Films with (110) faces and their computed density of states near the Fermi level and work function

For 16 films with (110) faces, we calculated density of states near the Fermi level and work function with HSE06 as implemented in the unnamed plane-wave code, and the results are collected below. For the structures, we relied on a prior relaxation with r2SCAN.

| crystal | crystal structure | film | DOS within 0.2 eV of the Fermi level (states/eV per atom) | work function (eV) |
|---|---|---|---|---|
| Sc5As4Se(110) | I4/m | 12.1 Å | 0.18 | 3.66 |
| Al4GaCo5(110) | P4/mmm | 8.0 Å | 0.31 | 4.71 |
| CrAl(110) | P4/nmm | 12.6 Å | 0.38 | 4.60 |
| MnRhSb(110) | half-Heusler | 8.5 Å | 0.43 | 4.39 |
| InAs(110) | rock salt | 16.0 Å | 0.45 | 4.74 |
| YPt2Ge2(110) | P4/nmm | 6.3 Å | 0.48 | 4.30 |
| V2In(110) | I4/mmm | 6.7 Å | 0.49 | 4.52 |
| MgNbPt2(110) | P4/mmm | 8.1 Å | 0.53 | 4.47 |
| Ti4Al5Ag(110) | P4/mmm | 8.0 Å | 0.59 | 4.22 |
| Ti5Ru4W(110) | P4/mmm | 8.6 Å | 0.60 | 4.66 |
| Ti2N(110) | rutile | 3.5 Å | 0.63 | 3.72 |
| TiTa4Mo5(110) | P4/mmm | 9.0 Å | 0.67 | 4.76 |
| Ta8Co(110) | I4/mmm | 13.5 Å | 0.67 | 4.95 |
| Nb8Au(110) | I4/mmm | 20.5 Å | 0.81 | 4.48 |
| Nb8In(110) | I4/mmm | 13.9 Å | 0.86 | 4.50 |
| Nb4WMo5(110) | P4/mmm | 6.8 Å | 0.92 | 4.67 |

There is no obvious pattern linking the work function to the density of states near the Fermi level in these results. A mean density of states near the Fermi level of 0.78 states/eV per atom holds for the 4 crystals that contain niobium, while the rest average 0.49 states/eV per atom.